The table listed the lattice parameter a and band gap of 8 crystals of space group P-4m2 that contain tellurium, calculated with PBE+D3(BJ) in CP2K.

```
crystal,a (Å),band gap (eV)
HgCdTe2,4.6421,0.0
ZnHgTeS,4.2291,0.0
CdHgTeS,4.4220,0.0
HgZnTe2,4.4747,0.2
ZnPbTe2,4.5272,0.2
Cd2TeSe,4.4923,0.5
ZnCdTeSe,4.3141,0.6
MgZnTe2,4.4313,1.6
```

For CdHgTeS the lattice parameter a came to 4.4220 Å and for MgZnTe2 to 4.4313 Å, almost the same, yet the band gap was 0.0 eV for CdHgTeS and 1.6 eV for MgZnTe2. The lattice parameter a of a crystal here gave no useful indication of its band gap. The 4 crystals that contain mercury had a mean band gap of 0.1 eV, the others a mean of 0.7 eV.